## Results for crystals that contain titanium: mean nearest-neighbour distance and density

This page collects calculated mean nearest-neighbour distance and density for 11 crystals that contain titanium. The calculations used PBEsol as implemented in VASP. Mean atomic masses come directly from the formulas, not from the calculations.

\begin{tabular}{lrrrr}
\hline
crystal & structure & mean atomic mass (u) & mean nearest-neighbour distance (Å) & density (g/cm³) \\
\hline
Ti2RuOs & Heusler & 96.76 & 2.64 & 11.290 \\
Hf3TiS4 & Fmm2 & 88.95 & 2.54 & 9.175 \\
TiGaCu2 & Heusler & 61.17 & 2.57 & 7.755 \\
ZrTiMoN3 & P3m1 & 46.18 & 2.15 & 7.453 \\
HfTi4VN6 & P3m1 & 42.08 & 2.11 & 7.348 \\
Ti3TaSi8 & Cm & 45.77 & 2.49 & 5.393 \\
Ti6SiSnB & P-6 & 49.42 & 2.50 & 5.363 \\
BaTiAl2O6 & R32 & 33.52 & 1.93 & 5.172 \\
Ti3CoSi4 & Pm & 39.36 & 2.43 & 4.777 \\
Ti3C2 & P6\_3/mmc & 33.52 & 2.08 & 4.634 \\
TiSi & Cmcm & 37.98 & 2.46 & 4.346 \\
\hline
\end{tabular}

The mean nearest-neighbour distance is largest for Ti2RuOs and smallest for BaTiAl2O6, with values of 2.64 Å and 1.93 Å. Crystals with a higher mean atomic mass mostly have a larger mean nearest-neighbour distance as well. Compare ZrTiMoN3 and TiSi: the mean atomic mass of ZrTiMoN3 is higher (46.18 u against 37.98 u), while its mean nearest-neighbour distance of 2.15 Å is smaller than the 2.46 Å of TiSi.